The band gaps of crystals that contain indium from calculation

We start with 16 crystals that contain indium. Their band gaps were calculated with mBJ in VASP, and the table shows the results. Keep in mind that a different method, PBE, was used to relax the crystal structures before these calculations were done. Unlike the other columns, the mean atomic mass needs no calculation of this kind, since it is fixed by the formula.

<table>
<tr><th>crystal</th><th>band gap (eV)</th><th>mean atomic mass (u)</th></tr>
<tr><td>Sc3InN4 (Cmmm)</td><td>1.7</td><td>38</td></tr>
<tr><td>Ga3InO6 (Pc)</td><td>3.6</td><td>42</td></tr>
<tr><td>In2PO5 (P-1)</td><td>3.2</td><td>43</td></tr>
<tr><td>Sc3In2N5 (Immm)</td><td>2.1</td><td>43</td></tr>
<tr><td>GaInO3 (Cm)</td><td>3.2</td><td>47</td></tr>
<tr><td>AlInP2 (R3m)</td><td>2.1</td><td>51</td></tr>
<tr><td>GaInCdO4 (R3m)</td><td>2.4</td><td>52</td></tr>
<tr><td>GaIn5P6 (P31m)</td><td>1.6</td><td>69</td></tr>
<tr><td>InTlCu2S4 (I-4)</td><td>0.0</td><td>72</td></tr>
<tr><td>AlInAs2 (P-4m2)</td><td>1.3</td><td>73</td></tr>
<tr><td>Sc2GaInSe6 (R3)</td><td>1.0</td><td>75</td></tr>
<tr><td>Lu2In3N5 (Immm)</td><td>1.4</td><td>76</td></tr>
<tr><td>In4AsP3 (Amm2)</td><td>1.0</td><td>78</td></tr>
<tr><td>In3AsP2 (C222_1)</td><td>1.1</td><td>80</td></tr>
<tr><td>AlIn3As4 (Amm2)</td><td>0.7</td><td>84</td></tr>
<tr><td>GaIn3As4 (P-43m)</td><td>0.5</td><td>89</td></tr>
</table>

At one end of the range is Ga3InO6, whose band gap is largest in the table at 3.6 eV, and at the other end is InTlCu2S4, whose band gap is smallest, at 0.0 eV. The mean atomic mass runs against the band gap here. In most pairs of crystals, the one with the larger band gap has the lower mean atomic mass. In3AsP2 and InTlCu2S4 are an example that does not fit. Although the band gap of In3AsP2 is larger (1.1 eV, versus 0.0 eV for InTlCu2S4), its mean atomic mass is higher (80 u, versus 72 u). We see a further exception when GaInO3 is compared with Sc3InN4. Here GaInO3 has the larger band gap, 3.2 eV against 1.7 eV for Sc3InN4. Its mean atomic mass, however, is higher: 47 u for GaInO3 and 38 u for Sc3InN4. The 4 crystals that contain oxygen have a mean band gap of 3.1 eV, while the rest average 1.2 eV.